Worked example: ionisation energy and band gap of films that contain gallium

In this example, 10 films that contain gallium are compared. Their ionisation energy and band gap were calculated with optB88-vdW, using SIESTA. A different method, PBE, had been used to relax the crystal structures before these calculations were made.

| crystal | crystal structure | film | ionisation energy (eV) | band gap (eV) |
|---|---|---|---|---|
| AlGaInP3(010) | Imm2 | 6.0 Å | 5.4 | 0.525 |
| Al2Ga3P5(11-20) | R3m | 5.8 Å | 5.6 | 0.595 |
| AlGa2As3(010) | Imm2 | 12.2 Å | 5.2 | 1.092 |
| Al2GaP3(010) | Cc | 11.7 Å | 5.6 | 1.250 |
| LiGaSe2(11-20) | R3m | 6.1 Å | 5.8 | 1.419 |
| GaN(10-10) | wurtzite | 11.2 Å | 5.8 | 1.452 |
| AlGa2SbAs2(11-20) | P3m1 | 4.2 Å | 5.2 | 1.551 |
| NaGaSe2(101) | I4/mcm | 9.9 Å | 5.4 | 1.958 |
| BaLaGaO4(100) | I4mm | 4.0 Å | 4.3 | 2.637 |
| LiGaS2(110) | I-42d | 6.0 Å | 6.2 | 2.697 |

The ionisation energy does not follow the band gap in any clear way for the crystals listed here. The lowest ionisation energy in this set, 4.3 eV, belongs to BaLaGaO4(100), and the highest ionisation energy, 6.2 eV, belongs to LiGaS2(110).